# Computed volumes per atom for crystals of space group P-6m2 that contain silicon

For 11 crystals of space group P-6m2 that contain silicon, the table gives the volumes per atom obtained from PBE calculations in the unnamed code. Mean atomic masses in the table follow directly from the formulas and are not results of the calculations.

```json
[
  {"crystal": "Si2Ge3", "mean atomic mass (u)": 54.8, "volume per atom (Å³)": 17.6},
  {"crystal": "ZnSi3N", "mean atomic mass (u)": 32.7, "volume per atom (Å³)": 14.9},
  {"crystal": "CsSi2", "mean atomic mass (u)": 63.0, "volume per atom (Å³)": 52.5},
  {"crystal": "Si2Ge", "mean atomic mass (u)": 42.9, "volume per atom (Å³)": 16.2},
  {"crystal": "GaSi2S2", "mean atomic mass (u)": 38.0, "volume per atom (Å³)": 26.3},
  {"crystal": "SiHC", "mean atomic mass (u)": 13.7, "volume per atom (Å³)": 8.8},
  {"crystal": "TiSi5", "mean atomic mass (u)": 31.4, "volume per atom (Å³)": 15.0},
  {"crystal": "Zr2Si3", "mean atomic mass (u)": 53.3, "volume per atom (Å³)": 18.4},
  {"crystal": "HfSi2B2", "mean atomic mass (u)": 51.3, "volume per atom (Å³)": 15.1},
  {"crystal": "Si3Ge2", "mean atomic mass (u)": 45.9, "volume per atom (Å³)": 16.5},
  {"crystal": "LiSi3N2", "mean atomic mass (u)": 19.9, "volume per atom (Å³)": 13.8}
]
```

Among these crystals, CsSi2 has the largest volume per atom, at 52.5 Å³, while SiHC has the smallest, at 8.8 Å³. Where the volume per atom is larger, the mean atomic mass is usually higher too. With a volume per atom of 26.3 Å³, GaSi2S2 exceeds HfSi2B2 (15.1 Å³) in this respect, yet the mean atomic mass of GaSi2S2, 38.0 u, is lower than that of HfSi2B2, 51.3 u. Although the volume per atom of TiSi5 (15.0 Å³) is close to that of HfSi2B2 (15.1 Å³), the mean atomic masses are clearly apart, 31.4 u and 51.3 u.

As volumes from PBE are usually slightly larger than measured, the resulting densities are usually slightly too low.